The band gap, bulk modulus, Young's modulus and volume per atom of 6 crystals that contain magnesium follow, all computed in VASP 6.6.1 with PBE.

| crystal | structure | band gap (eV) | bulk modulus (GPa) | Young's modulus (GPa) | volume per atom (Å³) |
|---|---|---|---|---|---|
| LiMgOs2O6 | R32 | 0.00 | 188.6 | 192.08 | 10.48 |
| MgZnF4 | Cmmm | 4.80 | 96.3 | 107.84 | 11.77 |
| MgZn2SeS2 | I-4m2 | 1.91 | 61.4 | 67.66 | 22.25 |
| CaMg7Si4 | P-43m | 0.33 | 51.0 | 91.60 | 22.54 |
| MgS | zinc blende | 3.38 | 55.8 | 53.28 | 23.05 |
| Mg2TeS | R3m | 1.44 | 41.7 | 41.52 | 28.33 |

Of all entries, LiMgOs2O6 shows the smallest volume per atom, 10.48 Å³, and Mg2TeS the largest volume per atom, 28.33 Å³. Crystals with a higher bulk modulus tend to have a smaller volume per atom.

Not every pair follows the rule. The bulk modulus of MgS is higher than that of CaMg7Si4, 55.8 GPa against 51.0 GPa, yet its volume per atom, 23.05 Å³, is larger than that of CaMg7Si4, 22.54 Å³. Averaged over the 3 crystals that contain sulfur, the volume per atom is 24.54 Å³. The others average 14.93 Å³.